### Density, volume per atom and formation energy for a set of crystals of two elements

I run rev-vdW-DF2 calculations in Quantum ESPRESSO for 13 crystals of two elements, and the table shows the resulting density, volume per atom and formation energy.

```
crystal  structure  density (g/cm³)  volume per atom (Å³)  formation energy (eV/atom)
WAs2        I4/mmm            10.04                18.397                        0.24
BiP5            Cm             4.73                21.293                        0.10
GeTe      wurtzite             4.88                34.072                        0.07
GeTe          Cmcm             5.41                30.713                        0.01
NaC12       P6/mmm             2.25                 9.482                       -0.03
GeTe           R3m             6.04                27.509                       -0.11
AsS           C2/c             3.58                24.837                       -0.19
Sb8Se9        R-3m             5.93                27.735                       -0.23
PdTe2    CdI2 type             8.05                24.853                       -0.30
Sn3S2       P2_1/m             5.24                26.638                       -0.31
PbSe          Cmcm             8.27                28.723                       -0.54
PbS           Cmcm             7.63                26.046                       -0.62
SnCl3        P-31m             3.38                27.636                       -0.99
```

- The formation energy is highest for WAs2, at 0.24 eV/atom, and lowest for SnCl3, at -0.99 eV/atom.
- Here the formation energy and the volume per atom seem unrelated, at least in any way the table makes clear.
- The volume per atom hardly separates GeTe (R3m) (27.509 Å³) from SnCl3 (27.636 Å³), while the formation energy does: -0.11 eV/atom for GeTe (R3m), -0.99 eV/atom for SnCl3.